Ionisation energy, band gap and electron affinity of films with (010) faces

For 9 films with (010) faces, the ionisation energy, band gap and electron affinity were calculated with r2SCAN, using GPAW 26.7.0, and the results are collected in the following table.

| crystal | crystal structure | film | ionisation energy (eV) | band gap (eV) | electron affinity (eV) |
|---|---|---|---|---|---|
| Ga2InAs3(010) | Imm2 | 6.2 Å | 5.250 | 0.4 | 4.849 |
| HfTiS4(010) | Pc | 12.4 Å | 6.433 | 1.2 | 5.242 |
| AlGaInAs3(010) | Imm2 | 8.2 Å | 5.271 | 1.3 | 3.943 |
| Ta2O5(010) | Cmmm | 13.1 Å | 5.880 | 1.4 | 4.483 |
| LiInSe2(010) | Pna2_1 | 12.6 Å | 6.304 | 2.3 | 4.016 |
| HfO2(010) | P2_1/c | 5.2 Å | 4.008 | 2.4 | 1.601 |
| MgCd2S3(010) | Imm2 | 12.2 Å | 6.542 | 2.5 | 4.076 |
| SrSO3(010) | P2_1/m | 10.5 Å | 5.956 | 4.5 | 1.459 |
| CsCN(010) | Amm2 | 11.5 Å | 6.003 | 4.9 | 1.082 |

Of the crystals listed, CsCN(010) has the largest band gap, at 4.9 eV, and Ga2InAs3(010) the smallest band gap, at 0.4 eV. As a rule, though with some exceptions, the crystals with a larger band gap are those with a smaller electron affinity.

One departure concerns MgCd2S3(010) and AlGaInAs3(010). With a band gap of 2.5 eV, MgCd2S3(010) exceeds AlGaInAs3(010) (1.3 eV), while its electron affinity, at 4.076 eV, is larger than that of AlGaInAs3(010), at 3.943 eV. Separating out the 3 crystals that contain indium gives a mean band gap of 1.3 eV for this group and 2.8 eV for the others.